Listed are 13 elemental crystals together with their Fermi velocity, volume per atom, density and density of states near the Fermi level. The values were calculated in SIESTA 5.4.2 with vdW-DF-C09.

```
crystal      mean Fermi velocity (×10⁵ m/s)  volume per atom (Å³)  density (g/cm³)  DOS within 0.2 eV of the Fermi level (states/eV per atom)
Ir (fcc)                               7.86                14.184            22.50                                                        0.9
Pt (fcc)                               4.29                15.104            21.45                                                        1.8
Ru (bcc)                               3.69                13.909            12.07                                                        2.0
Tl (hcp)                              11.45                29.355            11.56                                                        0.4
Mo (bcc)                               8.04                15.461            10.30                                                        0.6
Cu (fcc)                              11.37                11.294             9.34                                                        0.3
Cd (hcp)                              12.23                20.040             9.31                                                        0.3
Fe (bcc)                               4.13                10.931             8.48                                                        0.9
Sb (fcc)                              13.61                27.128             7.45                                                        0.7
In (I4/mmm)                           15.76                26.403             7.22                                                        0.4
V (bcc)                                4.09                13.085             6.46                                                        1.7
S (Pm-3m)                             14.82                16.862             3.16                                                        0.5
Al (hcp)                              14.75                16.538             2.71                                                        0.4
```

At the upper end of the volume per atom values stands Tl, with 29.355 Å³. At the lower end stands Fe, with 10.931 Å³. A tendency can be seen for the Fermi velocity to be higher in those crystals whose volume per atom is larger. Tl and S illustrate that the relation is not strict: Tl has the larger volume per atom of the two (29.355 Å³ against 16.862 Å³), yet the lower Fermi velocity (11.45 ×10⁵ m/s against 14.82 ×10⁵ m/s).